I calculated the formation energy and volume per atom of 8 crystals that contain phosphorus with PBEsol, using VASP, and the values are collected in the table below. Keep in mind that the mean atomic mass is not a computed result. It is fixed by the composition.

<table>
<tr><th>crystal</th><th>structure</th><th>formation energy (eV/atom)</th><th>volume per atom (Å³)</th><th>mean atomic mass (u)</th></tr>
<tr><td>LaPd2P2</td><td>I4/mmm</td><td>-1.08</td><td>17.08</td><td>82.7</td></tr>
<tr><td>ZrNiP2</td><td>P4/nmm</td><td>-1.07</td><td>14.13</td><td>53.0</td></tr>
<tr><td>ScGaIn2P4</td><td>P3m1</td><td>-0.39</td><td>24.11</td><td>58.5</td></tr>
<tr><td>Li5MgP</td><td>P4/mmm</td><td>-0.30</td><td>18.22</td><td>12.9</td></tr>
<tr><td>AlGa2In5P8</td><td>Pm</td><td>-0.27</td><td>23.36</td><td>61.8</td></tr>
<tr><td>Al2Ga4Sb3P3</td><td>Pm</td><td>-0.21</td><td>24.33</td><td>65.9</td></tr>
<tr><td>AlGa2AsP4</td><td>P-4m2</td><td>-0.15</td><td>21.25</td><td>45.7</td></tr>
<tr><td>Al2Ga2Bi2SbP</td><td>C2</td><td>-0.06</td><td>27.75</td><td>95.5</td></tr>
</table>

There is a loose tendency for crystals with a higher formation energy to have a larger volume per atom too. AlGa2AsP4 and ScGaIn2P4 don't fit the trend. Although AlGa2AsP4 has the higher formation energy (-0.15 eV/atom versus -0.39 eV/atom), its volume per atom is smaller: 21.25 Å³ against 24.11 Å³. Al2Ga2Bi2SbP comes out on top in volume per atom at 27.75 Å³, while ZrNiP2 sits at the bottom with 14.13 Å³.